Point defects in crystals that contain gallium: calculated distance to the site's neighbours and change in volume per atom

Listed below are 10 point defects in crystals that contain gallium together with their distance to the site's neighbours and change in volume per atom, as calculated with MACE-MPA-0 in MACE.

| crystal | crystal structure | defect | mean distance to neighbours (Å) | change in volume (%) |
|---|---|---|---|---|
| Ga4SnSb2Te | I-42m | Cl-doped, cell of 32 atoms | 2.805 | −0.513 |
| Ga2SbAs | P-4m2 | In-doped, cell of 32 atoms | 2.734 | 1.432 |
| Al4Ga4As3P5 | Cm | Sn-doped, cell of 32 atoms | 2.594 | 2.135 |
| MnGaCo2 | Heusler | Zn-doped, cell of 32 atoms | 2.499 | 0.300 |
| Ga2Ag2Te3S | C2 | P-doped, cell of 32 atoms | 2.422 | −2.213 |
| AlGa3P2N2 | P3m1 | 12.5% S | 2.400 | 3.979 |
| ScAl2GaO6 | Imm2 | P-doped, cell of 40 atoms | 2.335 | 4.699 |
| Sc3Ga2InN6 | Cm | C-doped, cell of 24 atoms | 2.235 | 1.563 |
| ScAl2GaN4 | Pm | C-doped, +3% biaxial strain in the (010) plane, cell of 32 atoms | 2.048 | 0.511 |
| AlGaPN | Pmm2 | Si-doped, cell of 32 atoms | 2.032 | −0.781 |

The change in volume per atom is largest for P-doped ScAl2GaO6 (4.699 %) and smallest for P-doped Ga2Ag2Te3S (−2.213 %). Knowing the change in volume per atom of a crystal here tells us little about its distance to the site's neighbours, since the two do not appear to be related in any clear way. A useful split is between the 5 crystals that contain aluminium and the others. The mean change in volume per atom is 2.109 % for the former and 0.114 % for the latter.